Calculated densities of states near the Fermi level of crystals that contain yttrium

Calculations with r2SCAN+rVV10 in VASP 6.6.1 provided the densities of states near the Fermi level of 7 crystals that contain yttrium, which are listed in the table below. The structures were taken from an earlier relaxation with r2SCAN. Unlike the other columns, the mean atomic mass is obtained from the formula rather than from the calculations.

| crystal | DOS within 0.2 eV of the Fermi level (states/eV per atom) | mean atomic mass (u) |
|---|---|---|
| YAs (rock salt) | 0.08 | 81.91 |
| Ca2YPC (P4/mmm) | 0.12 | 42.41 |
| YNbCS (R3m) | 0.25 | 56.47 |
| YSi2 (I4/mmm) | 0.32 | 48.36 |
| YGa3 (Cu3Au type) | 0.38 | 74.52 |
| Y3TiO6 (P-62m) | 0.41 | 41.06 |
| YIn3 (Cu3Au type) | 0.45 | 108.34 |

The density of states near the Fermi level and the mean atomic mass show no clear relation in this table. With 0.45 states/eV per atom, the density of states near the Fermi level of YIn3 is the highest in the table. That of YAs, 0.08 states/eV per atom, is the lowest.